The table below lists the calculated volume per atom and density of 14 crystals of three elements, obtained with PBE in VASP 6.6.1.

```
crystal           structure  volume per atom (Å³)  density (g/cm³)
NbCrCl               P4/nmm                  19.1             5.23
Ba5HfO2                P4mm                  33.3             5.58
Ga3BSb2               P-3m1                  20.8             6.18
RbYP                   Pmmm                  54.3             2.09
Li3ReBi                R-3c                  20.6             6.71
Lu4ZrO               I4/mmm                  25.9             8.64
Mn2RuSe4             P6/mmm                  35.5             3.52
Ga3Bi2N3                R32                  18.6             7.46
ZrGa2S2              I4/mmm                  18.9             5.17
MgMoH4               P4/mmm                   7.7             4.49
AlIr3Ge               Pm-3m                  18.2            12.35
Rb2ZrH4               P-4m2                  21.7             2.90
Zn2Be3Se5                C2                  19.7             4.65
KFeF3      cubic perovskite                  14.4             3.51
```

Of all entries, RbYP shows the largest volume per atom (54.3 Å³), while MgMoH4 shows the smallest (7.7 Å³). Comparing volume per atom with density row by row, no consistent pattern appears. For any crystal, the density is the mean atomic mass over the volume per atom. In units of u and Å³, this ratio times 1.6605 gives the density in g/cm³. Volumes from PBE are usually slightly larger than measured ones, which makes the densities slightly too low.